We used Quantum ESPRESSO 7.5 with LDA to calculate the band gaps of 14 crystals of space group R3. The table shows the values. The structures used here had been relaxed with PBE. The column for mean atomic mass is derived from the formula alone. Measured band gaps are usually larger than those calculated with LDA.

| crystal | mean atomic mass (u) | band gap (eV) |
|---|---|---|
| NaLiNb2O6 | 31.17 | 3.20 |
| Na3TaH6O7 | 21.64 | 4.08 |
| CuAuSn2 | 124.48 | 0.00 |
| Ga5InN6 | 45.62 | 1.20 |
| Na3VH6O7 | 14.00 | 3.86 |
| Ni3PtSi4 | 60.44 | 0.00 |
| LaY2ScO6 | 45.77 | 4.09 |
| ScAlGa2S6 | 40.37 | 1.22 |
| Na3NbH6O7 | 16.47 | 4.26 |
| ScAl3Ga4S12 | 39.48 | 1.10 |
| CrCuGe2O6 | 35.68 | 0.42 |
| Co4Si3Ge | 49.08 | 0.00 |
| NiAuSn2 | 123.27 | 0.00 |
| CoIrW3Mo3 | 136.32 | 0.00 |

Replacing one element by the next in its group does not shift the band gap in a fixed direction: Na3VH6O7 3.86 eV, Na3NbH6O7 4.26 eV, Na3TaH6O7 4.08 eV. Where the mean atomic mass is higher, the band gap is usually smaller. Compare LaY2ScO6 and CrCuGe2O6. The mean atomic mass is 45.77 u for LaY2ScO6 and 35.68 u for CrCuGe2O6. The band gap of LaY2ScO6, 4.09 eV, is nevertheless larger than that of CrCuGe2O6, 0.42 eV. The 4 crystals that contain sodium have a mean band gap of 3.85 eV. The others have a mean of 0.80 eV.